## Lattice parameter a and density across a set of crystals of space group Pm-3

We calculated the lattice parameter a and density of 13 crystals of space group Pm-3 with MACE-MPA-0, running the calculations in MACE. The table gathers the results. Note the difference in origin: the mean atomic mass follows from the formula, not from the calculations.

```
crystal  mean atomic mass (u)  a (Å)  density (g/cm³)
Hf6GaPb                   168   5.55             13.1
Nb6InSn                    99   5.34              8.6
Nb6InCd                    98   5.31              8.7
Nb6GaPb                   104   5.28              9.4
Nb6AlIn                    87   5.27              7.9
Nb6GaSn                    93   5.27              8.5
Nb6GaGe                    87   5.16              8.4
Ta6SiGe                   148   5.08             15.0
AlPtMo6                   100   5.00             10.6
CoCuMo6                    87   4.92              9.7
V6AuSi                     66   4.79              8.0
Cr6GaPb                    74   4.76              9.1
V6GaSi                     50   4.72              6.4
```

Scanning the density column, you will find the largest value for Ta6SiGe, at 15.0 g/cm³, and the smallest for V6GaSi, at 6.4 g/cm³. As a rough rule, crystals with a higher density also tend to have a higher mean atomic mass. Not every pair follows this rule. CoCuMo6 has a higher density than Nb6InSn (9.7 g/cm³ against 8.6 g/cm³), yet its mean atomic mass is lower: 87 u against 99 u. The atoms of Nb6InSn take up more room than those of CoCuMo6, at 19.03 Å³ against 14.93 Å³. That is why Nb6InSn is less dense, even though its atoms are heavier. Judging by density alone, you might expect the trend to hold for Cr6GaPb and Nb6GaSn, since Cr6GaPb has the higher density (9.1 g/cm³ against 8.5 g/cm³). It does not hold here either: the mean atomic mass of Cr6GaPb, 74 u, is lower than the 93 u found for Nb6GaSn. Even with heavier atoms, Nb6GaSn ends up less dense than Cr6GaPb. The larger volume per atom explains this fully, since it is 18.27 Å³ for Nb6GaSn and 13.47 Å³ for Cr6GaPb.